### Computed values of Young's modulus, density and Debye temperature: crystals of space group P4/mmm

Calculations with PBEsol in VASP gave the Young's modulus, density and Debye temperature shown here for 8 crystals of space group P4/mmm.

```
crystal     Young's modulus (GPa)  density (g/cm³)  elastic Debye temperature (K)
Co5Pd                       266.9            9.951                         477.33
SrMgO2                      182.0            4.309                         568.78
Y2SeS                       105.7            5.524                         322.31
Ru2SiGe                     270.4            9.729                         460.57
Ta2WMo3                     300.2           14.342                         372.73
K2BrF                        26.6            2.547                         219.21
Cs2AgAsCl6                   38.5            3.994                         213.10
Na2HI                        25.9            2.672                         216.74
```

The table shows a tendency for the density to be higher in crystals whose Young's modulus is higher. The tendency does not hold in every case. Compare SrMgO2 and Y2SeS: the former has the higher Young's modulus (182.0 GPa against 105.7 GPa), but its density is lower (4.309 g/cm³ against 5.524 g/cm³). Across the table, the Young's modulus ranges from 25.9 GPa for Na2HI to 300.2 GPa for Ta2WMo3.